**Computed values of volume per atom and elastic constant C11 for crystals of space group P3m1**

The table below lists the volume per atom and elastic constant C11 of 14 crystals of space group P3m1, as calculated with SevenNet-l3i5 in SevenNet. Unlike the other columns, the mean atomic mass is obtained from the formula alone and was not calculated.

<table>
<tr><th>crystal</th><th>volume per atom (Å³)</th><th>mean atomic mass (u)</th><th>C11 (GPa)</th></tr>
<tr><td>MgZnTe2</td><td>32.08</td><td>86.22</td><td>58.0</td></tr>
<tr><td>Cd2HgSeS2</td><td>27.74</td><td>94.75</td><td>73.6</td></tr>
<tr><td>ZnCd2CuO4</td><td>14.44</td><td>52.22</td><td>135.1</td></tr>
<tr><td>LaScO3</td><td>14.24</td><td>46.37</td><td>162.5</td></tr>
<tr><td>In3Ni2Cu3Pd4</td><td>15.15</td><td>89.85</td><td>170.2</td></tr>
<tr><td>Co2Ni2GeSn</td><td>12.85</td><td>71.10</td><td>252.2</td></tr>
<tr><td>Ni2Pt2SiGe</td><td>14.29</td><td>101.38</td><td>254.5</td></tr>
<tr><td>HfSi5SnC5</td><td>13.25</td><td>41.47</td><td>264.0</td></tr>
<tr><td>MgSiN2</td><td>11.21</td><td>20.10</td><td>292.1</td></tr>
<tr><td>VMoC</td><td>11.90</td><td>52.97</td><td>301.2</td></tr>
<tr><td>TaSiC2</td><td>12.36</td><td>58.26</td><td>308.3</td></tr>
<tr><td>Si5SnC6</td><td>11.43</td><td>27.60</td><td>379.6</td></tr>
<tr><td>ZrHfWN3</td><td>11.47</td><td>82.60</td><td>415.7</td></tr>
<tr><td>TaNbVC3</td><td>10.68</td><td>60.14</td><td>519.9</td></tr>
</table>

If the crystals are compared pairwise, the one with the larger volume per atom mostly has the lower elastic constant C11. If TaSiC2 is compared with MgSiN2, the tendency is seen to be reversed. The volume per atom of TaSiC2 (12.36 Å³) is larger than that of MgSiN2 (11.21 Å³), whereas its elastic constant C11 (308.3 GPa) is higher than that of MgSiN2 (292.1 GPa). If the crystals that contain carbon are taken separately, 5 in number, their mean elastic constant C11 is found to be 354.6 GPa, compared with 201.5 GPa for the remainder.